## Crystals of four elements and their formation energy, density of states near the Fermi level and mean nearest-neighbour distance

The calculations cover 8 crystals of four elements. They were run with PBEsol in VASP 6.6.1. The table collects the resulting formation energy, density of states near the Fermi level and mean nearest-neighbour distance.

| crystal | formation energy (eV/atom) | DOS within 0.2 eV of the Fermi level (states/eV per atom) | mean nearest-neighbour distance (Å) |
|---|---|---|---|
| HfSi3Ge2C2 (Amm2) | 0.18 | 0.221 | 2.047 |
| NbV2NiSi4 (Pmm2) | -0.41 | 0.479 | 2.437 |
| TiTaAl3Ni3 (R3m) | -0.43 | 0.325 | 2.473 |
| ZnSnPbS3 (P3m1) | -0.47 | 0.057 | 2.690 |
| Zr3Al3Cu2Rh (P-62m) | -0.59 | 0.815 | 2.590 |
| BaCrTeS (Pmm2) | -0.98 | 0.311 | 2.661 |
| La2VMnS6 (Fm-3m) | -1.32 | 0.643 | 2.471 |
| Sr2CuBiO6 (Fm-3m) | -1.66 | 0.261 | 2.129 |

The range of the mean nearest-neighbour distance runs from 2.047 Å for HfSi3Ge2C2 to 2.690 Å for ZnSnPbS3. For these crystals, the formation energy and the mean nearest-neighbour distance appear unrelated.